Substitution energy, distance to the site's neighbours and change in volume per atom for a set of cadmium-doped crystals

MACE calculations with MACE-MPA-0 gave the substitution energy, distance to the site's neighbours and change in volume per atom of the 15 cadmium-doped crystals in the table.

| crystal | crystal structure | defect | substitution energy (eV) | mean distance to neighbours (Å) | change in volume (%) |
|---|---|---|---|---|---|
| ZnSb2O4 | P4_2/mbc | Cd-doped, cell of 28 atoms | 0.8 | 2.298 | 3.6 |
| TlCu2Te2 | I4/mmm | Cd-doped, cell of 25 atoms | -0.2 | 2.933 | 3.2 |
| Cu2GeS3 | Imm2 | Cd-doped, cell of 30 atoms | 0.0 | 2.539 | 3.0 |
| SiC | P6_3mc | Cd-doped, cell of 32 atoms | 4.3 | 2.142 | 2.9 |
| Al2Cu | I4/mcm | Cd-doped, cell of 24 atoms | 0.5 | 3.000 | 1.5 |
| AgPd2Sn | P4/mmm | Cd-doped, cell of 32 atoms | 0.5 | 2.916 | 1.0 |
| TiAl | P4/mmm | Cd-doped, cell of 32 atoms | 1.0 | 2.889 | 0.9 |
| ZrAl2 | P6_3/mmc | Cd-doped, cell of 36 atoms | 0.9 | 2.691 | 0.9 |
| Pt | fcc | Cd-doped, cell of 27 atoms | -0.8 | 2.816 | 0.4 |
| ScAl | R-3m | Cd-doped, +4.5% biaxial strain in the (111) plane, cell of 32 atoms | 0.2 | 3.028 | 0.3 |
| LuF3 | P-3m1 | Cd-doped, +1.2% biaxial strain in the (0001) plane, cell of 36 atoms | 8.9 | 2.353 | 0.1 |
| InPt3 | Cu3Au type | Cd-doped, cell of 32 atoms | 0.8 | 2.874 | -0.2 |
| GaIn2P3 | P3m1 | Cd-doped, cell of 24 atoms | 0.3 | 2.572 | -0.4 |
| In3SbAs2 | Pm | Cd-doped, cell of 24 atoms | 0.0 | 2.726 | -0.4 |
| LiCl | R-3m | Cd-doped, +1% biaxial strain in the (111) plane, cell of 32 atoms | 2.6 | 2.644 | -0.8 |

Here the substitution energy gives no clear indication of the change in volume per atom. Cd-doped ZnSb2O4 has the largest change in volume per atom in the table (3.6 %), and Cd-doped LiCl has the smallest change in volume per atom (-0.8 %).

Reference for defect energies: neutral defects, atoms exchanged with the pure elements.